## Calculated ionisation energy, surface energy and band gap for films with (100) faces that contain oxygen

Scope: 7 films with (100) faces that contain oxygen. Quantities: ionisation energy, surface energy and band gap. All were calculated with PBE in VASP.

```
crystal        crystal structure    film  ionisation energy (eV)  surface energy (J/m²)  band gap (eV)
MgTa2O6(100)            P4_2/mnm   7.2 Å                    7.97                  1.030          3.120
LiGeBO4(100)                 I-4  11.4 Å                    7.20                  1.426          3.393
CoCu2O3(100)                Pmmn   3.8 Å                    5.88                  0.456          0.189
CdSn2O3(100)                C2/m  13.7 Å                    4.20                  0.481          1.247
CsNa2BO3(100)               Pmmn   5.9 Å                    2.74                  0.369          1.617
HfSiO4(100)                I-4m2   3.7 Å                    7.36                  0.672          3.741
Sr2MgWO6(100)               I4/m   5.6 Å                    4.85                  0.979          2.714
```

LiGeBO4(100) has the highest surface energy in the table, at 1.426 J/m². CsNa2BO3(100) has the lowest, at 0.369 J/m². Crystals with a higher surface energy mostly have a larger band gap as well. MgTa2O6(100) and HfSiO4(100) do not fit. With 1.030 J/m² against 0.672 J/m², MgTa2O6(100) has the higher surface energy. Its band gap, 3.120 eV, is nonetheless smaller than that of HfSiO4(100), 3.741 eV.